## Maximum zone-centre phonon frequency without LO shift, bulk modulus and volume per atom, crystals of space group Cm that contain copper

Below are maximum zone-centre phonon frequency without LO shift, bulk modulus and volume per atom of 9 crystals of space group Cm that contain copper. All values were calculated with SevenNet-l3i5 in SevenNet.

```
crystal,"max. phonon at Γ, no LO shift (cm⁻¹)",bulk modulus (GPa),volume per atom (Å³)
CuAgGeTe3,208,43,29.89
Cd2Cu2SeS3,288,57,22.50
CoNiCu2,294,199,11.26
Al5Cu2Ag2Rh,348,109,15.90
Al5NiCu,370,104,14.50
Cu2HgSiTeSeS2,450,55,22.84
Zn3CuO4,510,121,12.30
Zn4CdCuO6,513,115,13.04
MgCuO2,536,103,11.88
```

CoNiCu2 has the highest bulk modulus at 199 GPa. CuAgGeTe3 has the lowest bulk modulus at 43 GPa. A larger volume per atom generally goes with a lower bulk modulus here, though not in every case. Compare Al5Cu2Ag2Rh and MgCuO2. Al5Cu2Ag2Rh has a larger volume per atom (15.90 Å³ vs 11.88 Å³), but its bulk modulus is higher: 109 GPa vs 103 GPa.